Results for crystals of space group P4/mmm: mean nearest-neighbour distance, density and formation energy

We calculated mean nearest-neighbour distance, density and formation energy for 8 crystals of space group P4/mmm. The runs used PET-OMAD-S in UPET 0.3.1. Results are in the table. Note on the mass column: it is taken from the formula and was not calculated.

| crystal | mean nearest-neighbour distance (Å) | density (g/cm³) | mean atomic mass (u) | formation energy (eV/atom) |
|---|---|---|---|---|
| Zr2SN | 2.4440 | 6.5 | 57.1 | −1.4817 |
| Sc2AlBN4 | 1.9425 | 4.0 | 23.0 | −0.8343 |
| ZrTiC2 | 2.2445 | 5.9 | 40.8 | −0.8341 |
| TaAsP | 2.6712 | 10.5 | 95.6 | −0.4498 |
| Zr2CuOs | 2.8046 | 10.6 | 109.1 | −0.3083 |
| Ag2PdBr4 | 2.5931 | 6.2 | 91.7 | −0.3003 |
| NbMo | 2.7550 | 9.6 | 94.4 | −0.0453 |
| Al7Si | 2.8068 | 2.8 | 27.1 | 0.0379 |

The mean nearest-neighbour distance of Al7Si is the largest in the set (2.8068 Å). The mean nearest-neighbour distance of Sc2AlBN4 is the smallest (1.9425 Å). Sorting by mean nearest-neighbour distance roughly sorts by formation energy too. A larger mean nearest-neighbour distance mostly means a higher formation energy. Compare Zr2SN and Sc2AlBN4. Mean nearest-neighbour distance: 2.4440 Å and 1.9425 Å. Formation energy: −1.4817 eV/atom and −0.8343 eV/atom. So Zr2SN has the larger mean nearest-neighbour distance but the lower formation energy.